## Properties of crystals that contain hafnium: density, mean nearest-neighbour distance, bulk modulus and Young's modulus

For 16 crystals that contain hafnium, the density, mean nearest-neighbour distance, bulk modulus and Young's modulus were computed with PET-MAD-S 1.6 using UPET, and the results are given in the table.

\begin{tabular}{lrrrr}
\hline
crystal & density (g/cm³) & mean nearest-neighbour distance (Å) & bulk modulus (GPa) & Young's modulus (GPa) \\
\hline
Hf4TaNb2C7 (Cm) & 11.68 & 2.2546 & 245.0 & 418.45 \\
ZrHf3CN3 (Pmm2) & 11.78 & 2.2672 & 218.4 & 363.35 \\
Hf5CN4 (R-3m) & 13.50 & 2.2631 & 224.5 & 352.92 \\
Hf4CN2 (I-4m2) & 13.24 & 2.2466 & 191.5 & 350.85 \\
Ca3Zr2HfN6 (C2/m) & 5.96 & 2.2996 & 169.3 & 316.70 \\
HfTiN (Pmn2\_1) & 9.66 & 2.1418 & 184.3 & 282.30 \\
HfC (P6\_3/mmc) & 10.60 & 2.2225 & 170.7 & 266.06 \\
Hf2TiTaSi8 (Pm) & 7.36 & 2.5208 & 137.4 & 232.30 \\
HfTi2TaSi4Ge4 (C222) & 7.67 & 2.5921 & 129.1 & 226.43 \\
HfTiAl4 (F-43m) & 5.64 & 2.7382 & 110.3 & 222.85 \\
HfTaC2 (P-4m2) & 10.72 & 2.1071 & 188.1 & 213.56 \\
HfC (zinc blende) & 9.98 & 2.1756 & 147.8 & 139.83 \\
Hf3S4 (C2/m) & 8.13 & 2.5568 & 101.3 & 134.86 \\
ZrHfRe4 (P6\_3mc) & 16.28 & 2.7386 & 159.2 & 112.45 \\
ZrHf3In6Au6 (I-42m) & 13.14 & 2.9912 & 106.1 & 89.21 \\
HfP2S6 (Fdd2) & 2.90 & 2.0808 & 12.6 & 16.41 \\
\hline
\end{tabular}

Among these crystals, Hf4TaNb2C7 shows the highest bulk modulus (245.0 GPa), while HfP2S6 shows the lowest (12.6 GPa). A higher bulk modulus tends to go with a higher Young's modulus, although the relation is not strict. Against this tendency, the Young's modulus of ZrHfRe4 is lower than that of HfTiAl4, 112.45 GPa as opposed to 222.85 GPa, even though ZrHfRe4 has the higher bulk modulus of the two (159.2 GPa as opposed to 110.3 GPa). A further exception is HfTaC2, whose bulk modulus of 188.1 GPa is higher than the 169.3 GPa of Ca3Zr2HfN6, yet whose Young's modulus of 213.56 GPa is lower than that of Ca3Zr2HfN6 (316.70 GPa). For the 7 crystals that contain carbon, the mean bulk modulus comes to 198.0 GPa, whereas the other crystals average 123.3 GPa.